I calculated the surface energy and mean nearest-neighbour distance for 7 films with (0001) faces with PET-OMAD-S, using UPET, and list the results below.

| crystal | crystal structure | film | surface energy (J/m²) | mean nearest-neighbour distance (Å) |
|---|---|---|---|---|
| Na3Bi(0001) | P6_3/mmc | 4.8 Å | 0.26 | 3.101 |
| Pb(0001) | hcp | 14.6 Å | 0.32 | 3.411 |
| BaPb3(0001) | R-3m | 14.3 Å | 0.34 | 3.344 |
| Sn3N4(0001) | P6_3/m | 3.5 Å | 0.89 | 2.016 |
| NbGe2(0001) | P6_222 | 4.5 Å | 1.67 | 2.606 |
| Al2O3(0001) | R-3c | 6.5 Å | 1.69 | 1.784 |
| Mn(0001) | hcp | 16.1 Å | 3.11 | 2.388 |

I find the largest value of mean nearest-neighbour distance for Pb(0001), 3.411 Å, and the smallest for Al2O3(0001), 1.784 Å. As a rule, a larger mean nearest-neighbour distance goes with a lower surface energy here, with some exceptions. Pb(0001) and Na3Bi(0001) go against this: Pb(0001) has the larger mean nearest-neighbour distance of the two (3.411 Å against 3.101 Å), yet its surface energy is higher (0.32 J/m² against 0.26 J/m²).